### Films that contain cadmium: calculated band gap and ionisation energy

Here we give the band gap and ionisation energy for 9 films that contain cadmium. These are calculated values, obtained with PBE in GPAW. All calculations start from structures previously relaxed with r2SCAN.

```
crystal          crystal structure    film  band gap (eV)  ionisation energy (eV)
CsCdBr3(10-10)            P6_3/mmc  19.8 Å          3.029                    5.74
MgCd2Te2Se(010)                 Cm   4.5 Å          2.283                    5.72
Cd2PI(11-20)                  P3m1   6.5 Å          1.454                    5.26
CdO(110)               zinc blende  10.8 Å          0.448                    5.65
CdSb(010)                     Pbca   8.3 Å          0.678                    4.46
MgCdSeS(11-20)                P3m1   4.2 Å          2.908                    6.37
CdHgS2(100)                 Pca2_1   7.2 Å          1.367                    5.82
HgCdTe2(11-20)                 R3m   4.7 Å          1.786                    5.09
CdSiBi2(110)                 I-42d  11.5 Å          0.190                    4.13
```

At the two ends of the band gap range stand CsCdBr3(10-10), at the top with 3.029 eV, and CdSiBi2(110), at the bottom with 0.190 eV. There is a general trend for the ionisation energy and the band gap to rise together, although it does not hold for every crystal. CdO(110) goes against the trend when set beside HgCdTe2(11-20). Its ionisation energy is higher, 5.65 eV against 5.09 eV, while its band gap is smaller, 0.448 eV against 1.786 eV. With almost equal ionisation energy, 5.72 eV for MgCd2Te2Se(010) and 5.65 eV for CdO(110), the two crystals still differ clearly in band gap: 2.283 eV and 0.448 eV.